VASP 6.6.1 calculations with MS2 gave the density of states near the Fermi level and mean nearest-neighbour distance of the 16 crystals that contain vanadium tabulated below. Mean atomic masses follow from the formulas, not from the calculations.

| crystal | structure | DOS within 0.2 eV of the Fermi level (states/eV per atom) | mean atomic mass (u) | mean nearest-neighbour distance (Å) |
|---|---|---|---|---|
| VWO4 | I-4m2 | 0.339 | 49.8 | 1.9379 |
| V6FeNi | Pm-3 | 0.759 | 52.5 | 2.3671 |
| NbVN2 | P-6m2 | 0.119 | 43.0 | 2.1203 |
| V2RuRe | Heusler | 0.967 | 97.3 | 2.5921 |
| VIr3 | Cu3Au type | 0.476 | 156.9 | 2.6805 |
| V6FeAu | Pm-3 | 0.992 | 69.8 | 2.3712 |
| V3Ga | Pm-3n | 1.693 | 55.6 | 2.4413 |
| VN | zinc blende | 1.065 | 32.5 | 1.9148 |
| MgVN2 | P6_3/mmc | 0.166 | 25.8 | 2.0700 |
| V2AlC | P6_3/mmc | 0.555 | 35.2 | 2.1904 |
| TiV2Si2C5 | R3m | 0.414 | 26.6 | 1.9212 |
| VN | NiAs type | 0.432 | 32.5 | 2.0610 |
| Ta3VC4 | Pm-3m | 0.427 | 80.2 | 2.1957 |
| VO | P-62m | 0.644 | 33.5 | 1.9685 |
| HfTaVN3 | P3m1 | 0.565 | 75.4 | 2.1544 |
| HfVCN | P4/mmm | 0.603 | 63.9 | 2.1465 |

Mean atomic mass and mean nearest-neighbour distance tend to rise together: a higher mean atomic mass mostly means a larger mean nearest-neighbour distance. The tendency fails for VWO4 compared with MgVN2: mean atomic mass 49.8 u against 25.8 u, yet mean nearest-neighbour distance 1.9379 Å against 2.0700 Å, so its mean nearest-neighbour distance is smaller despite its higher mean atomic mass. Another exception concerns Ta3VC4, whose mean atomic mass of 80.2 u is higher than the 55.6 u of V3Ga, but whose mean nearest-neighbour distance of 2.1957 Å is smaller than the 2.4413 Å of V3Ga. The mean nearest-neighbour distance is largest for VIr3 and smallest for VN (zinc blende), at 2.6805 Å and 1.9148 Å.